The table holds 8 films that contain silicon. It lists their minimum direct gap and electron affinity. VASP was used to compute these with r2SCAN.

| crystal | crystal structure | film | minimum direct gap (eV) | electron affinity (eV) |
|---|---|---|---|---|
| Cu2SiTe3(100) | Imm2 | 4.2 Å | 0.9 | 3.874 |
| SiGe(0001) | P-6m2 | 19.3 Å, H-capped | 1.0 | 3.644 |
| TiSiO4(010) | Cmmm | 9.4 Å | 1.0 | 6.666 |
| BeSiAs2(110) | I-42d | 11.3 Å | 1.3 | 4.749 |
| Si2Ge(100) | Imm2 | 7.8 Å, H-capped | 1.4 | 3.337 |
| Si2GeSn(11-20) | R3m | 6.2 Å, H-capped | 1.7 | 3.142 |
| CuSi2N3(110) | Cmc2_1 | 4.7 Å | 3.1 | 2.457 |
| Si2N2O(110) | Cmc2_1 | 14.2 Å | 4.5 | 2.617 |

TiSiO4(010) has the largest electron affinity in the table, at 6.666 eV. CuSi2N3(110) has the smallest, at 2.457 eV. Crystals with a larger minimum direct gap mostly have a smaller electron affinity. This is a tendency, not a strict rule. An exception: TiSiO4(010) has a minimum direct gap of 1.0 eV, above the 0.9 eV of Cu2SiTe3(100). Its electron affinity, 6.666 eV, is larger than the 3.874 eV of Cu2SiTe3(100).